### Results for crystals of three elements: maximum atomic spin moment, Poisson's ratio and degree of spin polarisation near the Fermi level

Using VASP 6.6.1 at the PBE level, we calculated the maximum atomic spin moment, Poisson's ratio and degree of spin polarisation near the Fermi level of 7 crystals of three elements. The table summarizes the results.

```
crystal,max. spin moment of an atom (μB),Poisson's ratio,degree of spin polarisation (%)
TiAl2Ni (Heusler),0.651,0.444,12.24
MnTlNi2 (Heusler),3.660,0.407,33.43
Ta2CoMo (Heusler),0.972,0.317,47.74
DyPtBi (half-Heusler),4.666,0.324,91.27
VNiSi (half-Heusler),0.807,0.311,83.11
Eu3CdO4 (Pm-3m),6.519,0.283,92.66
FeNi2Pt (Pmmm),2.906,0.332,60.51
```

A higher Poisson's ratio mostly goes with a lower degree of spin polarisation near the Fermi level. Compared with Ta2CoMo, DyPtBi has a higher Poisson's ratio, 0.324 against 0.317, and nevertheless a higher degree of spin polarisation near the Fermi level, 91.27 % against 47.74 %. Crystals that contain nickel, 4 in number, average 0.373 in Poisson's ratio, while the rest average 0.308.